We calculated the lattice parameters a of 13 crystals of space group P3m1 with r2SCAN+D4, using the unnamed code, and the results are collected in the table. The mean atomic mass is not a calculated result. It follows directly from the formula.

| crystal | mean atomic mass (u) | a (Å) |
|---|---|---|
| Ga3InS4 | 57 | 3.65 |
| Zn4SeS3 | 55 | 3.84 |
| AlGaTeSe | 76 | 3.92 |
| MgZn4CdSe6 | 73 | 4.06 |
| MgCdS2 | 50 | 4.08 |
| Ga3InTe4 | 104 | 4.13 |
| Mg3Zn2CdSe6 | 66 | 4.14 |
| Al2GaBiAs2 | 80 | 4.15 |
| GaIn2As3 | 87 | 4.20 |
| Ga2Ag2Se3S | 78 | 4.21 |
| SrZnCdAs2 | 83 | 4.34 |
| BeCd5Te4Se2 | 103 | 4.40 |
| GaIn2Sb3 | 111 | 4.52 |

No crystal in the table exceeds GaIn2Sb3 in lattice parameter a, which reaches 4.52 Å there, and none falls below Ga3InS4, at 3.65 Å. As a rule, though not a strict one, the crystals with a larger lattice parameter a are also those with a higher mean atomic mass. One exception is Ga2Ag2Se3S compared with Ga3InTe4. Although the lattice parameter a of Ga2Ag2Se3S is larger, at 4.21 Å against 4.13 Å, its mean atomic mass of 78 u is lower than the 104 u of Ga3InTe4. A second exception concerns MgCdS2 and Ga3InS4. MgCdS2 has the larger lattice parameter a, 4.08 Å against 3.65 Å, yet its mean atomic mass is lower than that of Ga3InS4, 50 u against 57 u. The mean lattice parameter a is 3.94 Å for the 4 crystals that contain sulfur and 4.21 Å for all the others.